This memo collects calculated volume per atom and net spin moment per atom for 8 crystals that contain cobalt. The calculations were run with PBEsol in VASP 6.6.1.

```
crystal     structure  volume per atom (Å³)  net moment per atom (μB)
FeCo2Au4         R-3m                 14.65                      0.92
CoIr2       CdI2 type                 13.01                      0.52
FeCo3S8           R-3                 12.98                      0.22
Al4CoCu2Pt       Cmmm                 12.86                      0.07
CoNi2Pt2         Imm2                 12.49                      0.77
Co3Ag           P-6m2                 12.05                      1.20
Al6Co5Pd         C2/m                 11.77                      0.08
Mn5Co4Ni       P4/mmm                 11.25                      2.06
```

The largest volume per atom in the table belongs to FeCo2Au4 (14.65 Å³), and the smallest belongs to Mn5Co4Ni (11.25 Å³). In this table, the volume per atom and the net spin moment per atom show no clear relation to each other.